The maximum shift of a host atom, gap between filled and empty levels and outward shift of the neighbours of tellurium vacancies

Calculations with PBE in VASP 6.6.1 provided the maximum shift of a host atom, gap between filled and empty levels and outward shift of the neighbours of 15 tellurium vacancies, which are listed in the table below.

\begin{tabular}{lrrrrr}
\hline
crystal & crystal structure & defect & max. shift of a host atom (Å) & gap between filled and empty levels (eV) & mean outward shift of neighbours (Å) \\
\hline
CsRbTeBr6 & F-43m & Te vacancy, cell of 35 atoms & 3.16 & 0.7 & -0.36 \\
ZnCdTe2 & P3m1 & Te vacancy (next to 1 Cd and 3 Zn), cell of 35 atoms & 1.43 & 0.9 & -0.05 \\
Mg2Cd3Te5 & R3m & Te vacancy (site 2 of 5), cell of 29 atoms & 1.14 & 1.0 & -0.22 \\
HgZnTe2 & P-4m2 & Te vacancy, cell of 31 atoms & 0.89 & 0.7 & -0.10 \\
Cd2TeSe & P-4m2 & Te vacancy, cell of 31 atoms & 0.85 & 0.9 & -0.12 \\
Hg3Te2S & P3m1 & Te vacancy (site 1 of 2), cell of 23 atoms & 0.72 & 0.0 & 0.58 \\
GeSnSb4Te8 & P1 & Te vacancy (site 3 of 8), cell of 27 atoms & 0.59 & 0.0 & -0.02 \\
Sb2Te2Se & Pm & Te vacancy (site 1 of 4), cell of 29 atoms & 0.54 & 0.3 & -0.15 \\
Sb4Te3S3 & – & Te vacancy (site 2 of 3), sheet, cell of 19 atoms & 0.52 & 0.3 & -0.13 \\
MgTe & wurtzite & Te vacancy, −0.5\% biaxial strain in the (0001) plane, cell of 35 atoms & 0.48 & 1.5 & -0.37 \\
BiSbTe3 & – & Te vacancy (next to 3 Bi and 3 Sb), sheet, cell of 19 atoms & 0.48 & 0.3 & -0.12 \\
GaSb3Te4Se2 & – & Te vacancy (site 1 of 4), sheet, cell of 19 atoms & 0.46 & 0.4 & 0.23 \\
BaAl4PbTe8 & P422 & Te vacancy, cell of 27 atoms & 0.41 & 1.3 & -0.25 \\
Bi2Te2S & – & Te vacancy, sheet, cell of 34 atoms & 0.37 & 0.8 & -0.15 \\
Mg2TeS & P-4m2 & Te vacancy, cell of 31 atoms & 0.37 & 1.2 & -0.36 \\
\hline
\end{tabular}

Crystals with a larger outward shift of the neighbours tend to have a smaller gap between filled and empty levels. The trend does not hold for the Te vacancy in ZnCdTe2 and the Te vacancy in Sb2Te2Se. Although the outward shift of the neighbours of the Te vacancy in ZnCdTe2 is larger, at -0.05 Å compared with -0.15 Å, its gap between filled and empty levels is larger: 0.9 eV against 0.3 eV. Another counterexample is given by the Te vacancy in HgZnTe2 and the Te vacancy in Sb4Te3S3. With -0.10 Å, the outward shift of the neighbours of the Te vacancy in HgZnTe2 is larger than the -0.13 Å of the Te vacancy in Sb4Te3S3, whereas the gap between filled and empty levels of the Te vacancy in HgZnTe2, 0.7 eV, is larger than that of the Te vacancy in Sb4Te3S3, 0.3 eV. Splitting the table by whether the crystals contain magnesium gives a mean gap between filled and empty levels of 1.2 eV for those 3 and 0.6 eV for the rest.